Computed maximum shift of a host atom and density of states near the Fermi level for a set of tin vacancies in crystals that contain tin

For each of 9 tin vacancies in crystals that contain tin, we calculated the maximum shift of a host atom and density of states near the Fermi level with PBEsol, using the unnamed code, and the results are collected in the table below.

| crystal | crystal structure | defect | max. shift of a host atom (Å) | DOS within 0.4 eV of the Fermi level (states/eV per atom) |
|---|---|---|---|---|
| Ni2Cu3AgSn2 | Pm | Sn vacancy (site 2 of 2), cell of 31 atoms | 2.5 | 0.467 |
| SiGeSn2 | P3m1 | Sn vacancy (next to 1 Ge and 3 Sn), cell of 31 atoms | 0.6 | 0.271 |
| SiSn | Ama2 | Sn vacancy (next to 2 Si and 2 Sn), cell of 47 atoms | 0.8 | 0.402 |
| Pd5GeSn | P4/mmm | Sn vacancy, cell of 27 atoms | 0.1 | 0.450 |
| BaCdSnH2 | P3m1 | Sn vacancy, cell of 39 atoms | 0.7 | 0.103 |
| GeSn | wurtzite | Sn vacancy, cell of 35 atoms | 0.7 | 0.246 |
| CuAuSn2 | P-6m2 | Sn vacancy (next to 6 Au), cell of 31 atoms | 0.1 | 0.352 |
| Cu3Sn | P6_3/mmc | Sn vacancy, cell of 23 atoms | 0.2 | 0.284 |
| Li3Ag3Sn2 | Pmm2 | Sn vacancy (site 1 of 2), −1% biaxial strain in the (001) plane, cell of 31 atoms | 0.2 | 0.287 |

At one end of the range is the Sn vacancy in Ni2Cu3AgSn2, whose density of states near the Fermi level is highest in the table at 0.467 states/eV per atom, and at the other end is the Sn vacancy in BaCdSnH2, whose density of states near the Fermi level is lowest, at 0.103 states/eV per atom. The maximum shift of a host atom and the density of states near the Fermi level seem to vary independently in this set of crystals, with no clear pattern linking them.